## Density, elastic constant C12 and Debye temperature of crystals of three elements: calculated values

The values in the table are the density, elastic constant C12 and Debye temperature of 10 crystals of three elements, each calculated with r2SCAN in the unnamed code.

| crystal | structure | density (g/cm³) | C12 (GPa) | elastic Debye temperature (K) |
|---|---|---|---|---|
| NaMgSb | P4/nmm | 3.4 | 5 | 250.67 |
| RbKBr2 | P4/mmm | 3.5 | 6 | 169.46 |
| RbClO3 | R3m | 3.2 | 14 | 240.71 |
| Ge3SeS2 | P-3m1 | 4.9 | 27 | 388.83 |
| Al2SbAs | P3m1 | 4.0 | 41 | 338.06 |
| Ga5AsP4 | I-4 | 4.4 | 47 | 428.18 |
| TiAlCu | P3m1 | 5.2 | 66 | 430.34 |
| HfTiC2 | I4_1/amd | 9.1 | 114 | 659.38 |
| TiWGe | I4mm | 10.9 | 138 | 412.35 |
| TiMoN2 | P6_3/mmc | 7.3 | 195 | 835.31 |

Broadly, the crystals with the higher elastic constants C12 were also those with the higher Debye temperatures. Not every pair followed this tendency. TiWGe had the higher elastic constant C12 (138 GPa against 66 GPa for TiAlCu), yet its Debye temperature was lower: 412.35 K against 430.34 K. For the 4 crystals that contain titanium, the average Debye temperature was 584.35 K. The remaining crystals averaged 302.65 K. No crystal in the table exceeded the Debye temperature of TiMoN2, which came to 835.31 K, and none fell below the 169.46 K of RbKBr2.